Below, 8 crystals of space group I-42m with their maximum zone-centre phonon frequency without LO shift, elastic constant C44 and volume per atom, each value calculated at the PBEsol level in VASP.

```
crystal     max. phonon at Γ, no LO shift (cm⁻¹)  C44 (GPa)  volume per atom (Å³)
Rb3TaO8                                    903.4         10                 16.55
Rb2KVO8                                    958.5         13                 15.18
BaNa2SiS4                                  498.0         14                 24.00
LiAlCd2Te4                                 313.8         19                 31.84
InCd2AgSe4                                 202.6         21                 27.77
AlCd2AgTe4                                 297.2         21                 32.04
LiMg2AlSe4                                 357.2         24                 24.60
CdCu2SiSe4                                 401.6         35                 22.00
```

Of all entries, Rb2KVO8 has the highest maximum zone-centre phonon frequency without LO shift, at 958.5 cm⁻¹. InCd2AgSe4 has the lowest, at 202.6 cm⁻¹. Volume per atom and maximum zone-centre phonon frequency without LO shift run against each other here: a larger volume per atom mostly comes with a lower maximum zone-centre phonon frequency without LO shift. Compare BaNa2SiS4 with CdCu2SiSe4: volume per atom 24.00 Å³ against 22.00 Å³, so BaNa2SiS4 has the larger volume per atom. Its maximum zone-centre phonon frequency without LO shift, 498.0 cm⁻¹, is still higher than the 401.6 cm⁻¹ of CdCu2SiSe4. Mean maximum zone-centre phonon frequency without LO shift: 303.8 cm⁻¹ for the 4 crystals that contain cadmium, 679.3 cm⁻¹ for the remaining ones.